**Crystals that contain carbon: volume per atom and density**

We calculated the volume per atom and density of 10 crystals that contain carbon with SevenNet-0, using SevenNet, and collect the values below.

```
crystal            volume per atom (Å³)  density (g/cm³)
HfC (zinc blende)                  16.0             9.86
TiTa5Si3C3 (Cm)                    13.9            10.67
SiGeC (C2/m)                       14.7             4.26
TaVC2 (R-3m)                       10.2            10.43
Ta3VMo2C6 (Pm)                     10.7            11.10
Ta4C5 (I4/m)                       12.2            11.83
Ti2Ta3C5 (C2/m)                    10.8            10.71
ZrHfCN (P2/m)                      12.4             9.87
Zr4TaC5 (I4/mmm)                   12.7             7.92
YC2 (I4/mmm)                       14.1             4.44
```

The density and the volume per atom tend to move in opposite directions. Where the density is higher, the volume per atom is mostly smaller. Ta4C5 and TaVC2 go against this tendency. Ta4C5 has the higher density (11.83 g/cm³ against 10.43 g/cm³), yet its volume per atom, 12.2 Å³, is larger than that of TaVC2, 10.2 Å³. Despite the larger volume per atom, the density of Ta4C5 exceeds that of TaVC2, because the mean atomic mass of Ta4C5 is 87.1 u while that of TaVC2 is 64.0 u.